The following density of states near the Fermi level and defect formation energy values were obtained from unnamed-code calculations with PBEsol. The set comprised 11 ruthenium vacancies.

```
crystal      crystal structure                                                                  defect  DOS within 0.4 eV of the Fermi level (states/eV per atom)  defect formation energy (eV)
RuB2                      Pmmn                                            Ru vacancy, cell of 23 atoms                                                       0.26                          4.33
Al4Co2CuRu              I4/mmm                                            Ru vacancy, cell of 31 atoms                                                       0.42                          1.41
ThRu2Ge2                I4/mmm                                            Ru vacancy, cell of 24 atoms                                                       0.55                          1.40
Al7AgPt5Ru2                R3m                              Ru vacancy (site 1 of 2), cell of 44 atoms                                                       0.56                          0.69
RuO2                      Pa-3                                            Ru vacancy, cell of 23 atoms                                                       0.62                          0.88
Ru                         hcp                                            Ru vacancy, cell of 35 atoms                                                       0.83                          3.07
RhRu11                    Amm2                              Ru vacancy (site 8 of 8), cell of 35 atoms                                                       0.88                          3.22
RuMo                   WC type  Ru vacancy, +1.2% biaxial strain in the (0001) plane, cell of 35 atoms                                                       0.99                          3.16
Ru6WMo                   P-6m2                              Ru vacancy (site 1 of 2), cell of 23 atoms                                                       0.99                          2.98
PtRu3                     Imm2                    Ru vacancy (next to 3 Pt and 9 Ru), cell of 35 atoms                                                       1.08                          1.96
ThRu2                 I4_1/amd     Ru vacancy, +1% biaxial strain in the (001) plane, cell of 23 atoms                                                       1.12                          1.28
```

The defect formation energy was highest for the Ru vacancy in RuB2 (4.33 eV) and lowest for the Ru vacancy in Al7AgPt5Ru2 (0.69 eV). Sorting the entries by defect formation energy did not bring any order into the density of states near the Fermi level.

The energies listed were for neutral defects, referenced to the pure elements as the source and sink of atoms.